**Crystals of space group Pmn2_1 that contain germanium: formation energy, mean nearest-neighbour distance and density**

Here are 10 crystals of space group Pmn2_1 that contain germanium. The columns show formation energy, mean nearest-neighbour distance and density. These are calculated values. The method is PBE, and the program is GPAW. One column is not computed: the mean atomic mass. It is taken from the formula.

```
crystal	formation energy (eV/atom)	mean atomic mass (u)	mean nearest-neighbour distance (Å)	density (g/cm³)
SiGe2Pb	0.18	95.1	2.5075	5.86
Ni2SiGe	-0.40	54.5	2.3240	6.98
CoNiSiGe	-0.38	54.6	2.3098	7.12
ZrNiGe2	-0.46	73.8	2.5053	7.43
NiRuGe2	-0.30	76.3	2.4239	8.76
HfTiGe2	-0.60	92.9	2.6439	8.87
ZnAuGe2	0.10	101.9	2.6638	8.91
HfTaSiGe	-0.29	115.0	2.6564	10.91
CoPtGe2	-0.33	99.8	2.4274	10.97
HfPtGe2	-0.49	129.7	2.6466	11.78
```

Compare the mean atomic mass with the mean nearest-neighbour distance. Crystals with a higher mean atomic mass mostly have a larger mean nearest-neighbour distance too. This is a tendency, not a rule. CoPtGe2 and HfTiGe2 break this trend. CoPtGe2 has the higher mean atomic mass of the two, 99.8 u against 92.9 u. Yet its mean nearest-neighbour distance is smaller: 2.4274 Å against 2.6439 Å. ZnAuGe2 has the largest mean nearest-neighbour distance in the table, at 2.6638 Å. CoNiSiGe has the smallest, at 2.3098 Å.